Shown below are 16 crystals that contain zinc with their band gap and volume per atom. All values were calculated with AM05 using SIESTA.

```
crystal	band gap (eV)	volume per atom (Å³)
Zn3Sn (I4/mmm)	0.0	16.75
Ta2ZnO6 (P4_2/mnm)	2.7	11.47
Ti3TaZn2Si2 (Fmm2)	0.0	14.54
ZnGa4 (P4/nbm)	0.0	17.75
ZnTe (NiAs type)	0.0	23.30
Y2Zn17 (R-3m)	0.0	14.68
Zn2SeS (Ima2)	1.7	20.87
ZnCd2S3 (I-4m2)	1.5	23.36
ZnCd3S4 (Pm)	1.5	23.71
SrZn2N2 (P-3m1)	0.6	13.25
CaZnO2 (P4/mmm)	1.0	11.80
MgZn2Hg2O5 (C2/m)	0.0	11.55
Zn3Te2Se (P-3m1)	0.0	21.00
Zn4Se3O (P-43m)	0.6	19.31
ZnAu (R-3m)	0.0	15.28
ZnCdTe2 (P-4m2)	0.9	32.15
```

There is no obvious connection here between the band gap and the volume per atom. Of the crystals in the table, ZnCdTe2 has the largest volume per atom at 32.15 Å³, and Ta2ZnO6 has the smallest, at 11.47 Å³.